### Calculated band gap, mean nearest-neighbour distance and density of crystals that contain indium

Listed here are 7 crystals that contain indium with their band gap, mean nearest-neighbour distance and density, calculated at the HISS level using the unnamed code.

```
crystal	band gap (eV)	mean nearest-neighbour distance (Å)	density (g/cm³)
InAg5 (P-62m)	0.00	2.95	9.9
InPd5 (P-62m)	0.00	2.80	11.5
InAs (zinc blende)	0.80	2.63	5.7
LuIn3C3 (P6_3/mmc)	1.52	2.28	8.4
ScIn3C3 (P6_3/mmc)	1.59	2.25	6.7
YIn3C3 (P6_3/mmc)	1.60	2.30	7.0
AlGa4InN6 (Cmmm)	2.09	2.06	7.3
```

The mean band gap is 1.57 eV for the 3 crystals that contain carbon and 0.72 eV for the others. A larger mean nearest-neighbour distance usually goes with a smaller band gap in this table. The tendency does not hold for YIn3C3 and LuIn3C3. The mean nearest-neighbour distance is 2.30 Å for YIn3C3 and 2.28 Å for LuIn3C3, so it is larger for YIn3C3, whereas the band gap of YIn3C3 (1.60 eV) is larger than that of LuIn3C3 (1.52 eV).